The table below lists the bulk modulus, formation energy, Poisson's ratio and maximum zone-centre phonon frequency without LO shift of 19 crystals that contain silicon, all calculated with HSE06 in the unnamed plane-wave code.

```
crystal,bulk modulus (GPa),formation energy (eV/atom),Poisson's ratio,"max. phonon at Γ, no LO shift (cm⁻¹)"
Cd2Si (antifluorite),59.3,0.212,0.321,176.6
PtRhSi (half-Heusler),238.0,-0.996,0.339,356.2
Zr3WSi2 (Fmm2),165.8,-0.654,0.211,393.8
V3WSi2 (Fmm2),234.8,-0.439,0.281,509.4
NbMoSi (P-62m),240.8,-0.646,0.271,464.8
NbMoSi4 (C2/m),206.4,-0.515,0.187,409.4
Fe2PtSi (F-43m),201.5,-0.413,0.354,257.1
NbMoSi4 (P4/mmm),206.9,-0.515,0.169,423.9
NiIrSi2 (Pmc2_1),209.7,-0.697,0.292,455.1
VMoSi4 (C2/m),211.3,-0.498,0.192,434.1
Zn2Si (antifluorite),76.1,0.122,0.306,231.0
Ga2SiS (I-42d),67.7,-0.322,0.252,413.6
Nb2CuSi2 (Immm),198.2,-0.579,0.260,457.4
CoPtSi (half-Heusler),224.2,-0.441,0.327,388.4
Nb2PtSi2 (Immm),225.8,-0.864,0.279,518.3
BaMgSi3 (I-4m2),51.7,-0.137,0.371,333.5
HfMoSi (P-62m),194.5,-0.668,0.295,407.6
Zn2SiSnO6 (R3),231.9,-1.850,0.292,717.6
NiSi2 (fluorite),160.1,-0.353,0.351,336.6
```

- As a general trend, a crystal with a higher bulk modulus tends to have a lower formation energy.
- One case running against this is V3WSi2, whose bulk modulus (234.8 GPa) exceeds that of HfMoSi (194.5 GPa) while its formation energy (-0.439 eV/atom) is higher than that of HfMoSi (-0.668 eV/atom).
- Compare V3WSi2 and Zn2SiSnO6: their bulk moduli are almost equal, at 234.8 GPa and 231.9 GPa, whereas their formation energies differ markedly, at -0.439 eV/atom and -1.850 eV/atom.
- The highest bulk modulus in the table belongs to NbMoSi, at 240.8 GPa, and the lowest to BaMgSi3, at 51.7 GPa.